# Mean nearest-neighbour distance and minimum direct gap of films with (010) faces

Below are mean nearest-neighbour distance and minimum direct gap of 13 films with (010) faces. All values were calculated in the unnamed plane-wave code with r2SCAN.

```json
[
  {"crystal": "Lu2Se3(010)", "crystal structure": "Immm", "film": "8.3 Å", "mean nearest-neighbour distance (Å)": 2.730, "minimum direct gap (eV)": 2.007},
  {"crystal": "In5Sb2AsP2(010)", "crystal structure": "Cm", "film": "8.7 Å", "mean nearest-neighbour distance (Å)": 2.606, "minimum direct gap (eV)": 1.278},
  {"crystal": "GaIn2AsP2(010)", "crystal structure": "Cc", "film": "12.3 Å", "mean nearest-neighbour distance (Å)": 2.434, "minimum direct gap (eV)": 1.457},
  {"crystal": "MgHgS2(010)", "crystal structure": "Cm", "film": "6.2 Å", "mean nearest-neighbour distance (Å)": 2.423, "minimum direct gap (eV)": 2.250},
  {"crystal": "Al6As5P(010)", "crystal structure": "Cm", "film": "18.1 Å", "mean nearest-neighbour distance (Å)": 2.413, "minimum direct gap (eV)": 1.840},
  {"crystal": "Mg2Zn4Te3S3(010)", "crystal structure": "Cm", "film": "12.4 Å", "mean nearest-neighbour distance (Å)": 2.398, "minimum direct gap (eV)": 2.275},
  {"crystal": "SrW2O6(010)", "crystal structure": "C2/m", "film": "13.2 Å", "mean nearest-neighbour distance (Å)": 1.933, "minimum direct gap (eV)": 1.784},
  {"crystal": "Al2GaIn3N6(010)", "crystal structure": "Cm", "film": "10.0 Å", "mean nearest-neighbour distance (Å)": 1.923, "minimum direct gap (eV)": 1.199},
  {"crystal": "AlGa4InN6(010)", "crystal structure": "Cm", "film": "14.7 Å", "mean nearest-neighbour distance (Å)": 1.913, "minimum direct gap (eV)": 2.097},
  {"crystal": "NbGaO4(010)", "crystal structure": "P2/c", "film": "16.7 Å", "mean nearest-neighbour distance (Å)": 1.896, "minimum direct gap (eV)": 3.351},
  {"crystal": "MgZn3O4(010)", "crystal structure": "Cm", "film": "4.9 Å", "mean nearest-neighbour distance (Å)": 1.895, "minimum direct gap (eV)": 2.296},
  {"crystal": "TiZnO3(010)", "crystal structure": "Pna2_1", "film": "5.1 Å", "mean nearest-neighbour distance (Å)": 1.849, "minimum direct gap (eV)": 3.417},
  {"crystal": "KClO3(010)", "crystal structure": "P2_1/m", "film": "8.4 Å", "mean nearest-neighbour distance (Å)": 1.732, "minimum direct gap (eV)": 5.648}
]
```

A larger mean nearest-neighbour distance tends to go with a smaller minimum direct gap, with some exceptions. The trend does not hold for Lu2Se3(010) and Al2GaIn3N6(010). Lu2Se3(010) has the larger mean nearest-neighbour distance, 2.730 Å against 1.923 Å, but its minimum direct gap is larger, 2.007 eV against 1.199 eV. Likewise, MgHgS2(010) has a larger mean nearest-neighbour distance than SrW2O6(010) (2.423 Å against 1.933 Å), and its minimum direct gap (2.250 eV) is nonetheless larger than that of SrW2O6(010) (1.784 eV). The minimum direct gap ranges from 1.199 eV for Al2GaIn3N6(010) to 5.648 eV for KClO3(010).